For 13 crystals of space group I-4m2, the minimum direct gaps were calculated with HSEsol using VASP 6.6.1. The results are tabulated below. Structures used here came from an earlier relaxation with r2SCAN. The mean atomic mass was added from the formula and did not come from the calculations.

| crystal | mean atomic mass (u) | minimum direct gap (eV) |
|---|---|---|
| Sc2GeTe4 | 96.1 | 0.8 |
| Mg5Te4S | 66.4 | 2.9 |
| LaNbSi2O8 | 34.7 | 3.9 |
| HfTiS4 | 59.1 | 0.9 |
| Mg3Hg2Te5 | 111.2 | 1.3 |
| Cd5TeSe2S2 | 91.2 | 1.2 |
| Zn4CdO5 | 45.4 | 1.8 |
| YNbSi2O8 | 30.5 | 4.3 |
| ScNbSi2O8 | 26.8 | 4.7 |
| SiGe4 | 63.7 | 0.9 |
| Zn5SeS4 | 53.4 | 2.9 |
| Ga2InSb2As | 95.5 | 0.4 |
| MgZn4O5 | 36.6 | 2.7 |

A larger minimum direct gap tended to go with a lower mean atomic mass in this table. Against this tendency, the mean atomic mass of Mg5Te4S (66.4 u) was higher than that of Zn4CdO5 (45.4 u), even though Mg5Te4S had the larger minimum direct gap (2.9 eV against 1.8 eV). Mg3Hg2Te5 and HfTiS4 also went against the trend. Mg3Hg2Te5 had the larger minimum direct gap of the two (1.3 eV against 0.9 eV), but its mean atomic mass was higher, at 111.2 u against 59.1 u for HfTiS4.

Some of these crystals exist only on paper. Calculations of this kind gave no indication whether all of them can be made.